## Calculated density, mean nearest-neighbour distance, minimum optical phonon frequency and maximum zone-centre phonon frequency without LO shift for crystals that contain phosphorus

This table holds calculated values of the density, mean nearest-neighbour distance, minimum optical phonon frequency and maximum zone-centre phonon frequency without LO shift for 12 crystals that contain phosphorus. The calculations were done in MACE at the MACE-MPA-0 level.

| crystal | structure | density (g/cm³) | mean nearest-neighbour distance (Å) | min. optical phonon at Γ (cm⁻¹) | max. phonon at Γ, no LO shift (cm⁻¹) |
|---|---|---|---|---|---|
| Al5BP3N3 | Cm | 2.80 | 1.96 | -395.09 | 720.94 |
| Ga3BP3N | Cm | 4.17 | 2.01 | 75.44 | 599.42 |
| Ge3P4 | P31c | 3.66 | 2.34 | 45.66 | 358.82 |
| MgCoPI | Pmm2 | 4.08 | 2.36 | -41.14 | 321.30 |
| AlGa2AsP2 | I-4m2 | 3.87 | 2.40 | 82.95 | 410.58 |
| Ga5As2P3 | R3m | 4.47 | 2.41 | 49.34 | 356.49 |
| In3B2Sb4P | R3m | 5.51 | 2.44 | 17.90 | 522.90 |
| Zn4P2S | P4/mmm | 4.63 | 2.47 | 20.50 | 253.31 |
| InP | wurtzite | 4.54 | 2.59 | 59.35 | 318.58 |
| ZrHfIrP | Pm | 11.54 | 2.60 | 77.60 | 278.23 |
| BaPd2SbP | P4mm | 7.08 | 2.72 | 70.96 | 229.60 |
| Ag2P | P6/mmm | 7.72 | 2.73 | -81.79 | 160.40 |

ZrHfIrP has the highest density of the table, 11.54 g/cm³. At the other end is Al5BP3N3, with 2.80 g/cm³. There is a general tendency for the mean nearest-neighbour distance to be larger in crystals whose density is higher. Compare Ga3BP3N with AlGa2AsP2. Although the density of Ga3BP3N (4.17 g/cm³) is higher than that of AlGa2AsP2 (3.87 g/cm³), the mean nearest-neighbour distance of Ga3BP3N (2.01 Å) is smaller than that of AlGa2AsP2 (2.40 Å). Some of the phonon frequencies in the table are listed as negative numbers. By convention, these are imaginary frequencies, and their presence means the structure is not stable as it stands.